For this exercise we take 13 crystals that contain potassium and tabulate their elastic constant C11 and transverse speed of sound, values that were calculated with PET-OMat-S using UPET.

| crystal | C11 (GPa) | transverse speed of sound (km/s) |
|---|---|---|
| CsK3Cl4 (R-3m) | 24.3 | 1.9 |
| KNaLi2Se2 (P4mm) | 53.6 | 2.2 |
| K3BaSe2Br (P4/mmm) | 44.0 | 1.7 |
| KVSe2 (R3m) | 53.0 | 1.9 |
| KNbCdWO6 (F-43m) | 303.8 | 3.2 |
| K8SeS3 (Pm-3m) | 30.5 | 2.1 |
| RbKCd2F6 (Fm-3m) | 103.0 | 2.3 |
| KBi2 (cubic Laves) | 42.3 | 1.3 |
| KSnAs (P6_3mc) | 49.2 | 1.9 |
| K2ReI6 (Fm-3m) | 13.4 | 0.9 |
| KLi6Sc (R-3m) | 18.6 | 2.1 |
| Rb2KAlF6 (Fm-3m) | 77.0 | 2.4 |
| K3SeF (Pm-3m) | 48.9 | 2.3 |

The elastic constant C11 is highest for KNbCdWO6, at 303.8 GPa, and lowest for K2ReI6, at 13.4 GPa. There is a general tendency for the transverse speed of sound to be higher in crystals whose elastic constant C11 is higher, even if not every pair follows it. A case that runs against it is K3BaSe2Br, whose elastic constant C11 of 44.0 GPa exceeds the 18.6 GPa of KLi6Sc, while its transverse speed of sound of 1.7 km/s is lower than the value for KLi6Sc, 2.1 km/s. Likewise, KVSe2 has a higher elastic constant C11 than K8SeS3 (53.0 GPa versus 30.5 GPa), but its transverse speed of sound is lower, with 1.9 km/s for KVSe2 compared with 2.1 km/s for K8SeS3.